**Calculated minimum direct gap and electron affinity of films with (110) faces**

Listed below are 7 films with (110) faces and their minimum direct gap and electron affinity, each computed in VASP with HSE06. These calculations start from structures relaxed with a different method, PBE.

```
crystal,crystal structure,film,minimum direct gap (eV),electron affinity (eV)
SiC(110),zinc blende,"18.6 Å, H-capped",2.552,3.168
CdO(110),zinc blende,9.1 Å,1.611,4.950
CsH(110),CsCl type,5.4 Å,3.464,0.691
B2SbP(110),–,"8 Å, P at the surface",0.979,4.466
CdSe(110),zinc blende,8.7 Å,2.231,4.076
HfSiTe4(110),Cmc2_1,11.4 Å,0.995,4.150
ZnGeP2(110),I-42d,3.9 Å,2.074,4.141
```

Of the crystals listed, CdO(110) has the largest electron affinity, 4.950 eV, and CsH(110) has the smallest electron affinity, 0.691 eV. The minimum direct gaps roughly run against the electron affinities, with the smaller minimum direct gaps found mostly among the crystals of larger electron affinity. This does not hold for CdO(110) compared with B2SbP(110). With a larger electron affinity, 4.950 eV versus 4.466 eV, CdO(110) nonetheless has a larger minimum direct gap, 1.611 eV versus 0.979 eV. The electron affinity hardly distinguishes CdSe(110) from HfSiTe4(110), at 4.076 eV and 4.150 eV, whereas their minimum direct gaps differ markedly, 2.231 eV against 0.995 eV.